This exercise uses calculated data for 11 crystals that contain aluminium. The table gives elastic constant C12 and Drude plasma energy, obtained with PBEsol in VASP.

```
crystal,structure,C12 (GPa),Drude plasma energy (eV)
AlMo3,P4/mmm,177,4.84
AlNiCu,I4mm,174,6.91
TaAl2Rh,P4/mmm,156,5.26
TaAlCoIr,P4mm,150,5.40
AlAu2,I4/mmm,145,7.43
Al2Au,antifluorite,96,7.66
Al4CuMo,I4/mmm,92,4.28
Al3Ni,P-6m2,85,6.39
Al3AsN2,P3m1,61,4.55
TiTaAl2,P4/mmm,52,5.19
TaAl,P4/mmm,37,5.34
```

Does the elastic constant C12 follow the Drude plasma energy? For these crystals, no clear pattern emerges. Look at the column for the elastic constant C12. Its largest entry, 177 GPa, is that of AlMo3. Its smallest entry, 37 GPa, is that of TaAl. For TaAl2Rh and TaAl, the Drude plasma energy is almost the same, at 5.26 eV and 5.34 eV. The elastic constant C12 is clearly different. It is 156 GPa for TaAl2Rh and 37 GPa for TaAl.